## Crystals of space group I4/mmm and their calculated bulk modulus and c-axis product of resistivity and mean free path

The following table contains bulk modulus and c-axis product of resistivity and mean free path for 9 crystals of space group I4/mmm. The values were calculated with the unnamed code at the PBEsol level.

| crystal | bulk modulus (GPa) | c-axis product of resistivity and mean free path (×10⁻¹⁶ Ω m²) |
|---|---|---|
| AlCuPt2 | 221.1 | 7.4 |
| TaNi2Si2 | 218.0 | 11.1 |
| Nb2Mo | 210.9 | 7.0 |
| NbNi2Si2 | 209.1 | 11.0 |
| AlCuPd2 | 182.7 | 6.8 |
| Al4CuW | 115.9 | 18.2 |
| InAu2 | 113.2 | 10.3 |
| Al4CuMo | 111.3 | 18.2 |
| TiAl4Cu | 82.6 | 7.4 |

For these crystals, the bulk modulus cannot be judged from the c-axis product of resistivity and mean free path, as no clear trend is seen.